# Point defects in crystals that contain carbon: calculated defect formation energy, outward shift of the neighbours, density of states near the Fermi level and maximum shift of a host atom

Using PBEsol within VASP, we calculated the defect formation energy, outward shift of the neighbours, density of states near the Fermi level and maximum shift of a host atom of 7 point defects in crystals that contain carbon. The results are collected in the table.

| crystal | crystal structure | defect | defect formation energy (eV) | mean outward shift of neighbours (Å) | DOS within 0.4 eV of the Fermi level (states/eV per atom) | max. shift of a host atom (Å) |
|---|---|---|---|---|---|---|
| TaSiC2 | P3m1 | Si-on-C antisite (site 5 of 6), cell of 36 atoms | 1.987 | 0.35 | 0.310 | 0.662 |
| Si7C | P-4m2 | C vacancy, cell of 31 atoms | 0.446 | 0.00 | 0.115 | 0.359 |
| ZrHf4C5 | R-3m | C vacancy (site 3 of 3), cell of 29 atoms | 1.145 | 0.10 | 0.148 | 0.101 |
| Zr2AlC | P6_3/mmc | Zr-on-Al antisite, cell of 32 atoms | 0.913 | 0.01 | 0.481 | 0.086 |
| Si2GeC | R3m | Ge-on-Si antisite (next to 4 C), cell of 32 atoms | 0.821 | 0.07 | 0.205 | 0.081 |
| Ti4CN3 | Cmmm | N vacancy (site 2 of 2), cell of 31 atoms | 2.598 | 0.07 | 0.352 | 0.078 |
| Ti5AlSiC3 | R3m | Al-on-Si antisite, cell of 40 atoms | 0.596 | 0.05 | 0.328 | 0.054 |

Among the crystals considered, the Si-on-C antisite in TaSiC2 has the largest outward shift of the neighbours (0.35 Å), while the C vacancy in Si7C has the smallest (0.00 Å). With some exceptions, the crystals with a higher defect formation energy also show a larger outward shift of the neighbours. This tendency is not without exceptions. Although the N vacancy in Ti4CN3 has the higher defect formation energy (2.598 eV against 1.145 eV for the C vacancy in ZrHf4C5), its outward shift of the neighbours of 0.07 Å is smaller than that of the C vacancy in ZrHf4C5, 0.10 Å. The defects considered are neutral. Their energies are given for atoms exchanged with the pure elements.